### Crystals of space group Cm and their volume per atom and minimum direct gap

The table lists the volume per atom and minimum direct gap of 8 crystals of space group Cm. All values were calculated with LDA in VASP.

| crystal | volume per atom (Å³) | minimum direct gap (eV) |
|---|---|---|
| LaYO3 | 14.7 | 3.586 |
| AlBN2 | 8.8 | 3.435 |
| Li2MgSiSe3S | 21.4 | 2.533 |
| B4SbAs3 | 14.4 | 1.192 |
| Ga3InN4 | 12.0 | 1.164 |
| Si5Ge3 | 20.8 | 0.717 |
| Si3Ge5 | 21.4 | 0.218 |
| In2Cd3SiO8 | 12.7 | 0.203 |

In this set, the volume per atom does not follow the minimum direct gap in any clear way. The mean minimum direct gap is 0.918 eV for the 4 crystals that contain silicon. It is 2.344 eV for the remaining ones. The minimum direct gap ranges from 0.203 eV for In2Cd3SiO8 to 3.586 eV for LaYO3. Measured volumes are usually slightly larger than those from LDA. Densities from LDA are thus slightly too high.